The density of states near the Fermi level and net spin moment per atom of crystals of space group P-6m2 that contain sulfur

The table lists the density of states near the Fermi level and net spin moment per atom of 8 crystals of space group P-6m2 that contain sulfur, calculated with PBEsol in GPAW. The crystal structures were relaxed beforehand with PBE+D3(BJ). The column for mean atomic mass reflects only the formula of each crystal, not any calculated property.

```
crystal,mean atomic mass (u),DOS within 0.2 eV of the Fermi level (states/eV per atom),net moment per atom (μB)
VBiS4,64.7,0.72,0.124
TaReS4,82.6,0.70,0.000
ReMoSe2S2,84.0,0.52,0.000
VCrS4,38.5,0.47,0.043
VWSe2S2,76.1,0.46,0.101
Sc2CuSeS3,46.9,0.43,0.000
VMoS4,45.9,0.43,0.077
VWS4,60.5,0.42,0.076
```

No consistent trend connects the mean atomic mass with the net spin moment per atom in this table. Of the entries, 5 contain vanadium. Their net spin moment per atom averages 0.084 μB, against 0.000 μB for the others.